### Volume per atom, density of states near the Fermi level, density and formation energy of crystals of space group R3m that contain germanium

I calculated the volume per atom, density of states near the Fermi level, density and formation energy of 12 crystals of space group R3m that contain germanium with PBE, using SIESTA, and the table lists the results.

```
crystal    volume per atom (Å³)  DOS within 0.2 eV of the Fermi level (states/eV per atom)  density (g/cm³)  formation energy (eV/atom)
Si6GeC3                    14.4                                                       0.16              3.2                       0.332
Si2GeC                     15.7                                                       0.22              3.7                       0.377
Si5Ge3Sn2                  24.7                                                       0.06              4.0                       0.112
Si2GeSn                    25.2                                                       0.05              4.1                       0.128
Si3GeSnC3                  14.4                                                       0.13              4.5                       0.428
CdGeN2                     14.3                                                       0.15              6.2                       0.214
Hf3GeSnC3                  18.3                                                       0.24              8.6                       0.091
TaNb2WGe4                  18.2                                                       0.59              9.6                       0.222
Ta3GeSnC3                  16.6                                                       0.53              9.6                       0.390
Hf2GeSn                    22.5                                                       0.57             10.1                      -0.199
TiWGe                      16.4                                                       1.04             10.3                       0.161
Pt4Si3Ge                   15.7                                                       0.22             12.4                      -0.432
```

The highest density of states near the Fermi level in the table belongs to TiWGe (1.04 states/eV per atom), the lowest to Si2GeSn (0.05 states/eV per atom). Where one crystal has a higher density than another, its density of states near the Fermi level is usually higher too. Pt4Si3Ge has a higher density than TaNb2WGe4 (12.4 g/cm³ against 9.6 g/cm³), yet its density of states near the Fermi level is lower: 0.22 states/eV per atom against 0.59 states/eV per atom. With densities of 10.1 g/cm³ and 10.3 g/cm³, Hf2GeSn and TiWGe are almost alike in this respect. Their densities of states near the Fermi level, 0.57 states/eV per atom and 1.04 states/eV per atom, are not. Averaged over the 6 crystals that contain silicon, the density of states near the Fermi level comes to 0.14 states/eV per atom, against 0.52 states/eV per atom for the rest.